Band gap and ionisation energy computed for films with (11-20) faces

VASP was used to calculate band gap and ionisation energy at the r2SCAN level for 16 films with (11-20) faces, and the table reports the values obtained. Structures used in these calculations had been relaxed with PBEsol.

\begin{tabular}{lrrrr}
\hline
crystal & crystal structure & film & band gap (eV) & ionisation energy (eV) \\
\hline
AgBr(11-20) & wurtzite & 8.7 Å & 2.1 & 6.33 \\
AlAs(11-20) & wurtzite & 12.0 Å & 1.9 & 5.70 \\
YScAlN3(11-20) & P3m1 & 9.5 Å & 1.3 & 3.24 \\
LaAlH6(11-20) & R-3m & 12.9 Å & 2.8 & 5.65 \\
MgTe(11-20) & wurtzite & 20.5 Å & 3.3 & 6.20 \\
Zn4TeS3(11-20) & P3m1 & 7.8 Å & 2.5 & 5.75 \\
Ga2AsN(11-20) & R3m & 7.2 Å & 0.8 & 5.11 \\
Al2O3(11-20) & R-3c & 9.6 Å & 4.0 & 7.26 \\
SrZn2SbAs(11-20) & P3m1 & 4.3 Å & 1.7 & 4.38 \\
BaLiBi(11-20) & P-6m2 & 12.1 Å & 0.3 & 2.99 \\
Tl3IBr2(11-20) & P-6m2 & 9.1 Å & 2.8 & 5.32 \\
Li4NCl(11-20) & R-3m & 3.6 Å & 1.1 & 2.76 \\
GaInBiAs(11-20) & R3m & 6.6 Å & 0.3 & 4.62 \\
Mg2SeS(11-20) & R-3m & 9.4 Å & 1.7 & 5.07 \\
CdO(11-20) & wurtzite & 9.1 Å & 0.9 & 6.07 \\
BN(11-20) & wurtzite & 6.4 Å & 4.2 & 6.73 \\
\hline
\end{tabular}

Ionisation energy ranges from 2.76 eV for Li4NCl(11-20) to 7.26 eV for Al2O3(11-20). Crystals with a larger band gap mostly have a higher ionisation energy as well. Compare Tl3IBr2(11-20) (band gap 2.8 eV, ionisation energy 5.32 eV) with CdO(11-20) (band gap 0.9 eV, ionisation energy 6.07 eV). Here the crystal with the larger band gap has the lower ionisation energy.